### Calculated volume per atom and band gap of crystals of space group R-3m

For 8 crystals of space group R-3m, the volume per atom and band gap below were computed with SCAN using VASP.

```json
[
  {"crystal": "Al4C3", "volume per atom (Å³)": 11.37, "band gap (eV)": 1.645},
  {"crystal": "MgZrN2", "volume per atom (Å³)": 11.40, "band gap (eV)": 1.421},
  {"crystal": "W4Mo", "volume per atom (Å³)": 15.50, "band gap (eV)": 0.000},
  {"crystal": "CeIr3", "volume per atom (Å³)": 17.08, "band gap (eV)": 0.000},
  {"crystal": "Bi", "volume per atom (Å³)": 35.24, "band gap (eV)": 0.000},
  {"crystal": "MgTiN2", "volume per atom (Å³)": 9.72, "band gap (eV)": 0.605},
  {"crystal": "MgHfN2", "volume per atom (Å³)": 11.02, "band gap (eV)": 1.565},
  {"crystal": "As", "volume per atom (Å³)": 21.69, "band gap (eV)": 0.000}
]
```

Down one group (MgTiN2 0.605 eV, MgZrN2 1.421 eV, MgHfN2 1.565 eV), the band gap increases at every step. Where the volume per atom is larger, the band gap tends to be smaller.

Compare Al4C3 and MgTiN2: the volume per atom is 11.37 Å³ against 9.72 Å³, so larger for Al4C3, but the band gap of Al4C3, 1.645 eV, is larger than the 0.605 eV of MgTiN2. The 3 crystals that contain magnesium average 1.197 eV in band gap, the others 0.329 eV.